**Crystals of two elements and their minimum direct gaps**

The table holds calculated minimum direct gaps. It covers 13 crystals of two elements. The calculations used WC in FLEUR. The geometries come from an earlier relaxation with PBE. Mean atomic mass comes from the chemical formula alone, not from the calculations.

| crystal | mean atomic mass (u) | minimum direct gap (eV) |
|---|---|---|
| PbSe (rock salt) | 143.09 | 0.337 |
| ZnO (zinc blende) | 40.69 | 0.535 |
| SnO2 (rutile) | 50.24 | 0.537 |
| SiGe (Cm) | 50.36 | 0.930 |
| TiO2 (P4_2/mnm) | 26.62 | 1.818 |
| MgO (P6_3/mmc) | 20.15 | 3.170 |
| MgS (P6_3mc) | 28.18 | 3.206 |
| HfO2 (rutile) | 70.16 | 3.843 |
| HfO2 (P2_1/c) | 70.16 | 4.011 |
| LiBr (rock salt) | 43.42 | 4.732 |
| NaCl (rock salt) | 29.22 | 4.910 |
| SiO2 (rutile) | 20.03 | 4.999 |
| RbF (P6_3/mmc) | 52.23 | 5.058 |

There is no clear link between the minimum direct gap and the mean atomic mass in these data. RbF has the largest minimum direct gap in the table, 5.058 eV. PbSe has the smallest minimum direct gap, 0.337 eV.